Below you'll find 7 crystals that contain nickel with their maximum atomic spin moments. These are calculated values. The method was r2SCAN, run in VASP 6.6.1. I took structures that had already been relaxed with PBE+U. Mean atomic mass needs no calculation here. The formula alone gives it.

```
crystal,structure,mean atomic mass (u),max. spin moment of an atom (μB)
Zn3NiGe2O8,Pmc2_1,38,1.71
ScNiF5,Cmcm,28,1.79
K3NiPdO4,Cmcm,38,0.61
Rb2K2Ni3O6,C2/m,40,0.50
VNiBi2O8,Imm2,55,1.65
KNiPO4,Pna2_1,28,1.69
NaZrNiF7,Cmcm,31,1.79
```

Maximum atomic spin moment and mean atomic mass mostly move in opposite directions. Where the maximum atomic spin moment is larger, the mean atomic mass is usually lower. Against this, NaZrNiF7 has a larger maximum atomic spin moment than KNiPO4 (1.79 μB against 1.69 μB). Its mean atomic mass, 31 u, is higher than that of KNiPO4, 28 u. The 3 crystals that contain potassium have a mean maximum atomic spin moment of 0.93 μB. The others average 1.73 μB.